Calculated mean nearest-neighbour distance, longitudinal speed of sound and bulk modulus of crystals of space group P2/m

This table gives calculated values of the mean nearest-neighbour distance, longitudinal speed of sound and bulk modulus for 10 crystals of space group P2/m, with every calculation done in MACE 0.3.16 at the MACE-MPA-0 level.

\begin{tabular}{lrrr}
\hline
crystal & mean nearest-neighbour distance (Å) & longitudinal speed of sound (km/s) & bulk modulus (GPa) \\
\hline
PdPt5Sn8 & 2.745 & 3.5 & 98.0 \\
BaZrAl4Si4 & 2.574 & 5.7 & 70.5 \\
Co8PdRu & 2.475 & 5.9 & 195.0 \\
Co2RhRu & 2.409 & 5.4 & 223.0 \\
Y6ScGaN8 & 2.359 & 6.8 & 150.5 \\
Ba4SnPbO8 & 2.330 & 4.3 & 78.7 \\
YSc4GaN6 & 2.243 & 8.1 & 174.2 \\
Hf6NbVN8 & 2.222 & 5.9 & 262.1 \\
ScAlIn2N4 & 2.205 & 7.2 & 190.8 \\
ZrTiV2N4 & 2.096 & 7.8 & 244.2 \\
\hline
\end{tabular}

The mean nearest-neighbour distance ranges from 2.096 Å for ZrTiV2N4, which has the smallest mean nearest-neighbour distance, up to 2.745 Å for PdPt5Sn8, which has the largest mean nearest-neighbour distance. Crystals with a higher longitudinal speed of sound tend to have a smaller mean nearest-neighbour distance, although this is a general tendency and not a strict rule. Not all crystals fit this pattern, as the case of Co8PdRu and Ba4SnPbO8 shows: the longitudinal speed of sound of Co8PdRu is higher (5.9 km/s against 4.3 km/s), while its mean nearest-neighbour distance is larger (2.475 Å against 2.330 Å).